Listed below are 10 crystals that contain tantalum with their mean nearest-neighbour distance, elastic constant C12 and Debye temperature. All values were computed with MACE-MPA-0 using MACE.

```
crystal    structure  mean nearest-neighbour distance (Å)  C12 (GPa)  elastic Debye temperature (K)
Na2TaAsO6        R-3                                1.985      91.12                          456.3
TiTaSiC          R3m                                2.282     137.04                          379.6
TaWSi2Ge2     P4/mmm                                2.656     142.34                          444.2
Ta2NbVC4      P4/mmm                                2.206     160.87                          653.0
Ta2CuW        P4/mmm                                2.759     183.43                          294.4
Ta8Pd         I4/mmm                                2.854     187.56                          231.2
Ta3Pt          Pm-3n                                2.651     210.56                          314.5
TaMo3N4        P-6m2                                2.180     257.42                          632.5
Ta2NbN3          P-6                                2.066     319.51                          428.0
HfTaNbN3        I4mm                                2.195     323.37                          454.6
```

The mean nearest-neighbour distance and the Debye temperature broadly move in opposite directions across the table. The trend does not hold for Ta2NbVC4 against Ta2NbN3. Although Ta2NbVC4 has a larger mean nearest-neighbour distance, 2.206 Å compared with 2.066 Å, its Debye temperature of 653.0 K is higher than the 428.0 K of Ta2NbN3. TaMo3N4 and HfTaNbN3 have nearly the same mean nearest-neighbour distance, 2.180 Å and 2.195 Å, but clearly different Debye temperatures, 632.5 K and 454.6 K. Of all entries, Ta2NbVC4 has the highest Debye temperature, at 653.0 K. Ta8Pd has the lowest, at 231.2 K.